**On the layer spacing, energy above the bulk and work function of sheets that contain titanium**

In the table that follows, 9 sheets that contain titanium are listed together with their layer spacing, energy above the bulk and work function, as calculated with PBE+D3(BJ) in the unnamed code.

| crystal | form | layer spacing (Å) | energy above the bulk (J/m²) | work function (eV) |
|---|---|---|---|---|
| TiSnSe3S | 2 layers | 5.97 | 0.40 | 5.721 |
| HfTiSe2S2 | 2 layers | 5.88 | 0.49 | 5.465 |
| TiSe2 | 2 layers | 5.93 | 0.60 | 5.336 |
| ZrTiSe4 | 2 layers | 5.99 | 0.53 | 5.336 |
| TiCl3 | 2 layers | 5.90 | 0.24 | 5.211 |
| ZrTi2SnTe8 | 3 layers | 6.46 | 0.56 | 4.974 |
| TiBr3 | 2 layers | 6.21 | 0.27 | 4.956 |
| TiTe2 | 2 layers | 6.46 | 0.66 | 4.822 |
| TiPS3 | 2 layers | 6.13 | 0.44 | 4.240 |

Among the crystals listed, TiSnSe3S has the largest work function, at 5.721 eV, whereas the smallest work function, 4.240 eV, belongs to TiPS3. As a rule, though not without exceptions, the crystals with the larger work functions are those with the smaller layer spacings.

Comparison of ZrTi2SnTe8 with TiPS3 shows a departure from this pattern. The work function of ZrTi2SnTe8 is larger (4.974 eV compared with 4.240 eV), whereas its layer spacing is larger (6.46 Å compared with 6.13 Å). Averaged over the 4 crystals that contain selenium, the work function amounts to 5.465 eV. For the rest of the table the corresponding mean is 4.841 eV.